Crystals that contain oxygen: density, Debye temperature and longitudinal speed of sound

I calculated the density, Debye temperature and longitudinal speed of sound of 9 crystals that contain oxygen with SevenNet-l3i5, using SevenNet, and the values are collected in the table below. The mean atomic mass is not something I calculated. It follows directly from the formula.

| crystal | mean atomic mass (u) | density (g/cm³) | elastic Debye temperature (K) | longitudinal speed of sound (km/s) |
|---|---|---|---|---|
| K6TaNbO16 (C2) | 32 | 3.3 | 264 | 3.844 |
| HfTi2VO8 (P-1) | 38 | 5.7 | 601 | 7.741 |
| LuTaSi2O8 (I-4m2) | 45 | 6.8 | 567 | 7.181 |
| TaSbO5 (Amm2) | 55 | 6.4 | 440 | 6.415 |
| AlFeBi2O6 (R3) | 60 | 8.2 | 380 | 4.671 |
| Ba2CeNbO6 (P4/mmm) | 60 | 6.2 | 405 | 5.719 |
| HfTi2Pb3O9 (P4mm) | 69 | 8.1 | 244 | 3.344 |
| TiPbSeO2 (P4/mmm) | 73 | 7.3 | 343 | 4.815 |
| LaInAu2O4 (C2/m) | 89 | 8.3 | 207 | 3.916 |

The spread in longitudinal speed of sound is set by HfTi2VO8, at 7.741 km/s, and HfTi2Pb3O9, at 3.344 km/s. Where the Debye temperature is higher, the longitudinal speed of sound is mostly higher as well. K6TaNbO16 and LaInAu2O4 don't fit the trend. Although K6TaNbO16 has the higher Debye temperature (264 K versus 207 K), its longitudinal speed of sound is lower: 3.844 km/s against 3.916 km/s.